# Ionisation energy, surface energy and band gap of films with (110) faces

Let us work through a set of 9 films with (110) faces. Their ionisation energy, surface energy and band gap were calculated with the unnamed code at the r2SCAN+rVV10 level and are listed below.

```
crystal      crystal structure    film  ionisation energy (eV)  surface energy (J/m²)  band gap (eV)
PbTe(110)            rock salt   4.5 Å                    4.88                  0.334           1.37
PbS(110)             rock salt  10.4 Å                    4.44                  0.668           0.17
CaF2(110)             fluorite   3.8 Å                    7.67                  0.748           6.82
GaP(110)           zinc blende   7.8 Å                    5.61                  1.040           1.46
LuVO4(110)            I4_1/amd  10.0 Å                    7.93                  1.140           3.05
ScInN2(110)             P4/mmm  11.4 Å                    3.90                  1.337           0.38
HfO2(110)             P4_2/mnm  13.8 Å                    7.67                  1.372           4.22
BP(110)            zinc blende  20.9 Å                    5.69                  2.335           0.58
TiNiGe(110)       half-Heusler   7.9 Å                    4.30                  2.636           0.17
```

In most rows, the ionisation energy is higher when the band gap is larger. This is a tendency rather than a strict rule. An exception appears with CaF2(110) and LuVO4(110). Although CaF2(110) has the larger band gap (6.82 eV against 3.05 eV), its ionisation energy of 7.67 eV is lower than the 7.93 eV of LuVO4(110).